Crystals of space group C2/m: mean nearest-neighbour distance and lattice parameter c

Calculations with r2SCAN-L in VASP gave the mean nearest-neighbour distance and lattice parameter c shown here for 7 crystals of space group C2/m.

```json
[
  {"crystal": "InCu2", "mean nearest-neighbour distance (Å)": 2.5850, "c (Å)": 6.4405},
  {"crystal": "Zr3TiNb2N6", "mean nearest-neighbour distance (Å)": 2.1985, "c (Å)": 6.3430},
  {"crystal": "Al5Ag", "mean nearest-neighbour distance (Å)": 2.8216, "c (Å)": 4.9576},
  {"crystal": "In2Ge2O7", "mean nearest-neighbour distance (Å)": 1.8238, "c (Å)": 4.9559},
  {"crystal": "CaCu2Sn2", "mean nearest-neighbour distance (Å)": 2.6829, "c (Å)": 4.8204},
  {"crystal": "Lu2Si2O7", "mean nearest-neighbour distance (Å)": 1.7345, "c (Å)": 4.7308},
  {"crystal": "Al5Ni", "mean nearest-neighbour distance (Å)": 2.6910, "c (Å)": 4.7252}
]
```

The lattice parameter c is largest for InCu2 (6.4405 Å) and smallest for Al5Ni (4.7252 Å). Between mean nearest-neighbour distance and lattice parameter c there is no evident correlation here.